## Films with (11-20) faces that contain oxygen: minimum direct gap, surface energy and electron affinity

The table holds calculated minimum direct gap, surface energy and electron affinity for 8 films with (11-20) faces that contain oxygen. All runs used PBEsol in Quantum ESPRESSO.

```
crystal          crystal structure   film  minimum direct gap (eV)  surface energy (J/m²)  electron affinity (eV)
NaAlO2(11-20)                 R-3m  4.3 Å                     2.31                    1.7                   2.423
ZnGeO3(11-20)                  R3c  5.0 Å                     1.30                    1.1                   5.206
MgO(11-20)                wurtzite  6.6 Å                     3.10                    1.4                   2.616
NaScO2(11-20)                 R-3m  6.3 Å                     3.14                    1.5                   1.530
ScZnAlO4(11-20)                R3m  4.9 Å                     2.49                    0.8                   3.411
Sc2O3(11-20)                   R3m  8.5 Å                     3.84                    0.8                   1.491
CdO(11-20)                wurtzite  9.1 Å                     0.56                    0.8                   5.363
Ba2SO(11-20)                  R-3m  8.3 Å                     2.30                    0.5                   1.554
```

I see a tendency for a larger electron affinity to go with a smaller minimum direct gap. It is not without exceptions. I note an exception in MgO(11-20) and Ba2SO(11-20). The electron affinity is 2.616 eV for MgO(11-20) and 1.554 eV for Ba2SO(11-20), and the minimum direct gap is 3.10 eV and 2.30 eV, so the minimum direct gap of MgO(11-20) is larger. I find the largest minimum direct gap for Sc2O3(11-20) (3.84 eV) and the smallest for CdO(11-20) (0.56 eV).